Here you find 9 crystals of space group I4/m, each with its effective electron mass and density. These numbers come from PBE calculations run in VASP 6.6.1.

| crystal | electron mass (mₑ) | density (g/cm³) |
|---|---|---|
| La2SiPbO6 | 1.176 | 7.31 |
| SnPbO3 | 0.523 | 6.90 |
| Sr2BiAsO6 | 0.452 | 6.54 |
| Li6NCl3 | 0.434 | 1.70 |
| Mg4ZnS5 | 0.396 | 3.05 |
| Sr2HfPbO6 | 0.395 | 7.50 |
| Sr2TiPbO6 | 0.385 | 6.38 |
| Mg4ZnO5 | 0.319 | 4.15 |
| YIn4N5 | 0.093 | 7.65 |

Knowing the effective electron mass of a crystal here does not tell you much about its density. The density is highest for YIn4N5 (7.65 g/cm³) and lowest for Li6NCl3 (1.70 g/cm³).

The volumes here come from PBE, which usually gives them slightly larger than measured. The densities are therefore slightly too low. Keep in mind that calculations like these don't show whether all of these crystals can actually be made. Some of them exist only on paper.